For 11 crystals of space group Immm that contain nitrogen, we calculated the lattice parameter b and density of states near the Fermi level with PBE, using CP2K. The results are collected in the table.

```
crystal     b (Å)  DOS within 0.2 eV of the Fermi level (states/eV per atom)
Zr2HfCN2     4.62                                                       0.26
ZrHf2Nb2N5   4.50                                                       0.46
Hf2Nb2WN5    4.44                                                       0.41
HfNb2N3      4.43                                                       0.29
HfMo2N3      4.36                                                       0.46
ZrTi4N5      4.34                                                       0.43
Ti2NbCN2     4.33                                                       0.38
Ti3Nb2N5     4.31                                                       0.45
Ti2NbN3      4.31                                                       0.44
Ti2MoN3      4.28                                                       0.48
AlW2N3       4.16                                                       0.26
```

Among the crystals in the table, 5 contain titanium. Their mean density of states near the Fermi level is 0.44 states/eV per atom, compared with 0.36 states/eV per atom for all others. If you sort the crystals by density of states near the Fermi level, the lattice parameter b column shows no clear pattern.